The table below gives the density, elastic constant C13, longitudinal speed of sound and transverse speed of sound of 7 crystals of space group P4/mmm, calculated with PBE in Quantum ESPRESSO 7.5.

```json
[
  {"crystal": "Y2PN", "density (g/cm³)": 4.871, "C13 (GPa)": 44.41, "longitudinal speed of sound (km/s)": 6.557, "transverse speed of sound (km/s)": 4.0},
  {"crystal": "ZrHfN2", "density (g/cm³)": 10.373, "C13 (GPa)": 112.97, "longitudinal speed of sound (km/s)": 6.682, "transverse speed of sound (km/s)": 3.8},
  {"crystal": "HfTiCN", "density (g/cm³)": 9.452, "C13 (GPa)": 105.70, "longitudinal speed of sound (km/s)": 7.333, "transverse speed of sound (km/s)": 4.5},
  {"crystal": "NaLaBiI", "density (g/cm³)": 5.699, "C13 (GPa)": 10.40, "longitudinal speed of sound (km/s)": 3.065, "transverse speed of sound (km/s)": 1.7},
  {"crystal": "La2PN", "density (g/cm³)": 5.682, "C13 (GPa)": 41.94, "longitudinal speed of sound (km/s)": 5.272, "transverse speed of sound (km/s)": 3.1},
  {"crystal": "ZrSnPb2O6", "density (g/cm³)": 8.327, "C13 (GPa)": 90.01, "longitudinal speed of sound (km/s)": 5.547, "transverse speed of sound (km/s)": 3.1},
  {"crystal": "NaLaAsI", "density (g/cm³)": 4.760, "C13 (GPa)": 10.78, "longitudinal speed of sound (km/s)": 3.765, "transverse speed of sound (km/s)": 2.2}
]
```

On the whole, the elastic constant C13 and the density rise together: a higher elastic constant C13 mostly goes with a higher density. One exception is Y2PN. Its elastic constant C13 of 44.41 GPa is higher than the 10.40 GPa of NaLaBiI, but its density, 4.871 g/cm³, is lower than that of NaLaBiI, 5.699 g/cm³. Of the crystals listed, 3 contain lanthanum. Their mean density is 5.380 g/cm³, compared with 8.256 g/cm³ for the others. Among these crystals, ZrHfN2 has the highest density (10.373 g/cm³) and NaLaAsI the lowest (4.760 g/cm³).